For 11 films with (001) faces, VASP calculations at the RPBE level give the ionisation energy and band gap shown below. The structures used here were relaxed with PBEsol in advance.

| crystal | crystal structure | film | ionisation energy (eV) | band gap (eV) |
|---|---|---|---|---|
| SnO2(001) | Pa-3 | 5.1 Å | 7.146 | 1.199 |
| Hf3Ge2O10(001) | – | 8 Å, Ge at the surface | 6.866 | 2.668 |
| Ta3N5(001) | Cmcm | 10.2 Å | 4.530 | 1.249 |
| Ti5Se2O8(001) | – | 12 Å, Se at the surface | 6.064 | 0.496 |
| ScAlN2(001) | I4_1/amd | 8.4 Å | 3.623 | 1.365 |
| PtP2(001) | Pa-3 | 5.7 Å | 5.296 | 0.542 |
| TiGe2O6(001) | C2 | 17.3 Å | 8.197 | 3.680 |
| Zr2Hf3O10(001) | – | 8 Å, Zr at the surface | 4.894 | 3.028 |
| GaInO3(001) | C2/m | 11.8 Å | 6.335 | 0.693 |
| Ti5S2O8(001) | – | 12 Å, S at the surface | 6.800 | 0.972 |
| HfO2(001) | – | 8 Å, Hf at the surface | 5.035 | 3.157 |

- Of all entries, TiGe2O6(001) has the largest band gap (3.680 eV) and Ti5Se2O8(001) the smallest (0.496 eV).
- No clear link between band gap and ionisation energy appears here.
- The 3 entries that contain hafnium average 2.951 eV in band gap, against 1.274 eV for all other entries.